I calculated the densities of states near the Fermi level of 11 crystals that contain molybdenum with LDA in ABINIT 10.8.3, and the table below lists the results. The geometries come from an earlier relaxation with PBE. The mean atomic mass is determined by the formula and is not a computed result.

| crystal | structure | mean atomic mass (u) | DOS within 0.2 eV of the Fermi level (states/eV per atom) |
|---|---|---|---|
| TaWMo2 | Heusler | 139.2 | 0.450 |
| TaMoN2 | P-6m2 | 76.2 | 0.403 |
| ReMoB2 | I4_1md | 75.9 | 0.584 |
| TaMo2 | CdI2 type | 124.3 | 0.529 |
| WMoBr2N2 | P-6m2 | 77.9 | 0.751 |
| NbMo2 | CdI2 type | 94.9 | 0.558 |
| NbW2Mo | Imm2 | 139.1 | 0.432 |
| TaMoN2 | P3m1 | 76.2 | 0.329 |
| CrMoB2 | I4_1md | 42.4 | 0.491 |
| NbWMoSi6 | I4mm | 60.1 | 0.222 |
| NbWMo2 | Heusler | 117.2 | 0.471 |

The density of states near the Fermi level ranges from 0.222 states/eV per atom for NbWMoSi6 to 0.751 states/eV per atom for WMoBr2N2. As far as I can tell, the density of states near the Fermi level and the mean atomic mass vary independently in this table.